**Calculated defect formation energy and density of states near the Fermi level of point defects in crystals that contain ruthenium**

For each of 13 point defects in crystals that contain ruthenium, defect formation energy and density of states near the Fermi level are given. These were obtained with PBEsol, run in GPAW.

```
crystal     crystal structure                                                                 defect  defect formation energy (eV)  DOS within 0.4 eV of the Fermi level (states/eV per atom)
RuSi                CsCl type                                       B interstitial, cell of 33 atoms                           3.1                                                      0.273
Al2NiRu               Heusler                                    Ru-on-Ni antisite, cell of 32 atoms                          −0.4                                                      0.277
Al8Cu3Ru                 C222                      Ru-on-Cu antisite (site 1 of 3), cell of 36 atoms                           0.1                                                      0.405
Al8Cu2PtRu               C222            Al vacancy (next to 11 Al, 2 Cu and 2 Pt), cell of 35 atoms                           1.3                                                      0.417
RuBiO3                    R3c                                    Ru-on-Bi antisite, cell of 30 atoms                           2.1                                                      0.572
TiNbRu2                P4/mmm                                           Ti vacancy, cell of 31 atoms                           2.1                                                      0.588
YRu3B2                 P6/mmm                                     Ru-on-Y antisite, cell of 36 atoms                           2.7                                                      0.655
AlGaRu2                P4/mmm                                           Ru vacancy, cell of 31 atoms                           1.2                                                      0.738
Ru2Si                    Pnma                                    Ru-on-Si antisite, cell of 24 atoms                           0.7                                                      0.739
Ru3Re                P6_3/mmc                                           Ru vacancy, cell of 23 atoms                           3.2                                                      0.761
GaRu                   P4/mmm  Ru vacancy, −1.5% biaxial strain in the (001) plane, cell of 31 atoms                           0.1                                                      0.793
TaNbRu6                P4/mmm                   Ru vacancy (next to 4 Nb and 8 Ru), cell of 31 atoms                           2.6                                                      1.083
GaRu3                P6_3/mmc                                    Ru-on-Ga antisite, cell of 24 atoms                          −0.5                                                      1.223
```

The density of states near the Fermi level ranges from 0.273 states/eV per atom for the B interstitial in RuSi to 1.223 states/eV per atom for the Ru-on-Ga antisite in GaRu3. The density of states near the Fermi level and the defect formation energy vary independently of each other in this set, as far as can be seen.

For the B interstitial in RuSi and the Ru-on-Ni antisite in Al2NiRu, the density of states near the Fermi level is nearly identical (0.273 states/eV per atom, 0.277 states/eV per atom), while the defect formation energy is clearly different (3.1 eV, −0.4 eV). The mean density of states near the Fermi level is 0.918 states/eV per atom for the 3 crystals that contain gallium and 0.577 states/eV per atom for all others.

All defects are taken as neutral, with energies referred to exchange of atoms with the pure elements.